For 6 crystals of four elements, the band gaps given below were computed with VASP 6.6.1 at the G0W0@PBEsol level. The crystal structures entering these calculations had been optimized with PBEsol. The mean atomic mass is fixed by the chemical formula and therefore does not depend on the calculations.

| crystal | structure | band gap (eV) | mean atomic mass (u) |
|---|---|---|---|
| Zn2Hg2SeS3 | P3m1 | 0.741 | 88.39 |
| Zn3CdSe3S | R3m | 1.976 | 72.19 |
| Ba2HfTiO6 | P4/mmm | 3.965 | 59.70 |
| ZrSnPb2O6 | Pmm2 | 3.574 | 72.03 |
| Sc2AlGaO6 | P-6m2 | 5.160 | 28.26 |
| Rb2AlAuF6 | Fm-3m | 4.369 | 50.89 |

The mean atomic mass and the band gap produce mutually reversed orderings of all crystals in the table. Of all entries, Sc2AlGaO6 shows the largest band gap, 5.160 eV, whereas the band gap of Zn2Hg2SeS3, 0.741 eV, is the smallest.